Below are volume per atom, density and minimum optical phonon frequency of 12 crystals that contain boron. All values were calculated in MACE 0.3.16 with MACE-MPA-0.

```
crystal           volume per atom (Å³)  density (g/cm³)  min. optical phonon at Γ (cm⁻¹)
B5SbN6 (P3m1)                    7.343            4.897                             87.1
MnFeB2 (P2_1/m)                  7.801            7.046                            189.6
Al2CuB6 (C2/m)                   8.315            4.046                            −35.6
Al2CuB6 (R-3m)                   8.336            4.036                             57.0
W3MoB8 (P3m1)                    9.313           10.906                             74.3
MgTiB2O6 (R-3)                   9.445            3.337                            221.0
AlGaB2P4 (P-42m)                15.651            3.212                            110.8
AlBAs2 (P-3m1)                  15.722            4.955                           −198.2
ZrAlIn2BO6 (R3m)                15.772            4.352                            −66.6
Ga3BP3N (Cm)                    16.290            4.166                             75.4
GaBAsP (R3m)                    17.211            4.497                             97.1
BSbAsP (R3m)                    20.421            4.848                             46.5
```

Across the table, minimum optical phonon frequency and volume per atom vary without a clear relation. The table gives imaginary frequencies as negative values. Any such value means that the structure is not stable in this form.